Values of substitution energy, change in volume per atom and distance to the site's neighbours calculated for zirconium-doped crystals

The substitution energy, change in volume per atom and distance to the site's neighbours reported here for 19 zirconium-doped crystals are calculated values. They were obtained with MACE, using MACE-MPA-0.

| crystal | crystal structure | defect | substitution energy (eV) | change in volume (%) | mean distance to neighbours (Å) |
|---|---|---|---|---|---|
| Ti3Ta3Al2C4 | P3m1 | Zr-doped, cell of 48 atoms | 0.31 | 1.027 | 2.236 |
| TaNbP2 | Imm2 | Zr-doped, cell of 36 atoms | -0.66 | 0.997 | 2.562 |
| Cu2ZnSnSe4 | I-42m | Zr-doped, cell of 40 atoms | -1.76 | -0.175 | 2.582 |
| TaNbCo6 | P4/mmm | Zr-doped, cell of 32 atoms | 0.41 | 1.027 | 2.632 |
| Mg2TaN3 | C2/m | Zr-doped, cell of 36 atoms | 0.06 | 1.659 | 2.209 |
| HfTi2N3 | I4/mmm | Zr-doped, cell of 30 atoms | 0.43 | 0.406 | 2.226 |
| Nb2Ni | I4/mcm | Zr-doped, cell of 24 atoms | -0.11 | 0.781 | 3.047 |
| Ta2GaC | P6_3/mmc | Zr-doped, cell of 32 atoms | -0.48 | 0.967 | 2.291 |
| Ta | bcc | Zr-doped, cell of 32 atoms | 0.54 | 0.617 | 2.926 |
| Ta5W4Mo | P4/mmm | Zr-doped, cell of 40 atoms | 0.77 | 0.513 | 2.842 |
| Cu2ZnSnS4 | I-42m | Zr-doped, cell of 32 atoms | -2.66 | 0.042 | 2.448 |
| HfNbCN | R3m | Zr-doped, cell of 28 atoms | 0.26 | 0.369 | 2.291 |
| TaAl3 | I4/mmm | Zr-doped, cell of 36 atoms | -0.38 | 1.204 | 2.825 |
| ZnS | P6_3mc | Zr-doped, cell of 32 atoms | -0.13 | 0.959 | 2.449 |
| TiTaC2 | R-3m | Zr-doped, cell of 32 atoms | -0.33 | 1.124 | 2.274 |
| HfTiCO | R3m | Zr-doped, cell of 28 atoms | 0.09 | 1.669 | 2.293 |
| Hf4CN2 | I-4m2 | Zr-doped, cell of 35 atoms | 0.06 | 0.264 | 2.320 |
| TiCrAlC | P6_3mc | Zr-doped, cell of 32 atoms | 0.90 | 1.603 | 2.230 |
| NbWC | P4/nmm | Zr-doped, cell of 24 atoms | -0.56 | 1.131 | 2.300 |

The substitution energy ranges from -2.66 eV for Zr-doped Cu2ZnSnS4 to 0.90 eV for Zr-doped TiCrAlC. The change in volume per atom does not follow the substitution energy in any clear way for these crystals. Averaged over the 3 crystals that contain zinc, the substitution energy is -1.52 eV. For the other crystals, the average is 0.08 eV. All defects were treated as neutral. Their energies are given for exchange of atoms with the pure elements.